# Formation energy, density of states near the Fermi level, density and volume per atom of crystals of space group P3m1

For 12 crystals of space group P3m1, the formation energy, density of states near the Fermi level, density and volume per atom were calculated at the rev-vdW-DF2 level using VASP 6.6.1. The results are collected in the following table.

```json
[
  {"crystal": "HfC", "formation energy (eV/atom)": 0.3295, "DOS within 0.2 eV of the Fermi level (states/eV per atom)": 0.338, "density (g/cm³)": 11.156, "volume per atom (Å³)": 14.178},
  {"crystal": "Ta2WSe4S2", "formation energy (eV/atom)": -0.8049, "DOS within 0.2 eV of the Fermi level (states/eV per atom)": 0.551, "density (g/cm³)": 8.038, "volume per atom (Å³)": 21.250},
  {"crystal": "PtMo2Te4Se2", "formation energy (eV/atom)": -0.1862, "DOS within 0.2 eV of the Fermi level (states/eV per atom)": 0.456, "density (g/cm³)": 8.000, "volume per atom (Å³)": 24.339},
  {"crystal": "NbWTe3S", "formation energy (eV/atom)": -0.3880, "DOS within 0.2 eV of the Fermi level (states/eV per atom)": 0.749, "density (g/cm³)": 7.994, "volume per atom (Å³)": 23.944},
  {"crystal": "Au2SnPbS5", "formation energy (eV/atom)": -0.2130, "DOS within 0.2 eV of the Fermi level (states/eV per atom)": 0.544, "density (g/cm³)": 7.627, "volume per atom (Å³)": 21.291},
  {"crystal": "Cu2SnPbTe5", "formation energy (eV/atom)": -0.0864, "DOS within 0.2 eV of the Fermi level (states/eV per atom)": 0.589, "density (g/cm³)": 7.336, "volume per atom (Å³)": 27.438},
  {"crystal": "TiReTe2S2", "formation energy (eV/atom)": -0.5297, "DOS within 0.2 eV of the Fermi level (states/eV per atom)": 0.895, "density (g/cm³)": 6.951, "volume per atom (Å³)": 22.035},
  {"crystal": "GeSn2Pb3", "formation energy (eV/atom)": 0.2251, "DOS within 0.2 eV of the Fermi level (states/eV per atom)": 0.215, "density (g/cm³)": 6.929, "volume per atom (Å³)": 37.211},
  {"crystal": "Ta2SnSe4S2", "formation energy (eV/atom)": -0.5998, "DOS within 0.2 eV of the Fermi level (states/eV per atom)": 0.561, "density (g/cm³)": 6.909, "volume per atom (Å³)": 22.984},
  {"crystal": "ZnGe2SnTe5", "formation energy (eV/atom)": -0.1289, "DOS within 0.2 eV of the Fermi level (states/eV per atom)": 0.530, "density (g/cm³)": 6.411, "volume per atom (Å³)": 27.839},
  {"crystal": "GaInSbCl", "formation energy (eV/atom)": -0.2675, "DOS within 0.2 eV of the Fermi level (states/eV per atom)": 0.281, "density (g/cm³)": 4.737, "volume per atom (Å³)": 29.952},
  {"crystal": "GaIn2SeS3", "formation energy (eV/atom)": -0.5464, "DOS within 0.2 eV of the Fermi level (states/eV per atom)": 0.432, "density (g/cm³)": 4.472, "volume per atom (Å³)": 25.173}
]
```

Crystals with a higher density tend to have a smaller volume per atom. The trend does not hold for every pair. GeSn2Pb3 has the higher density (6.929 g/cm³ against 4.472 g/cm³), yet its volume per atom is larger than that of GaIn2SeS3 (37.211 Å³ against 25.173 Å³). The larger volume per atom of GeSn2Pb3 would lower its density, but its mean atomic mass of 155 u, compared with 68 u for GaIn2SeS3, raises it by more. Hence GeSn2Pb3 is the denser of the two. Another counterexample follows from the values for PtMo2Te4Se2 and TiReTe2S2. The density is 8.000 g/cm³ for PtMo2Te4Se2 and 6.951 g/cm³ for TiReTe2S2, and the volume per atom is 24.339 Å³ for PtMo2Te4Se2 and 22.035 Å³ for TiReTe2S2, so PtMo2Te4Se2 has the higher density but its volume per atom is larger. The mean atomic mass of PtMo2Te4Se2 is 117 u, that of TiReTe2S2 is 92 u. This difference outweighs the larger volume per atom of PtMo2Te4Se2, and so PtMo2Te4Se2 is denser than TiReTe2S2. Of all entries, HfC has the highest density (11.156 g/cm³) and GaIn2SeS3 the lowest (4.472 g/cm³). GeSn2Pb3 and Ta2SnSe4S2 have nearly the same density, 6.929 g/cm³ and 6.909 g/cm³, but clearly different volumes per atom: 37.211 Å³ and 22.984 Å³.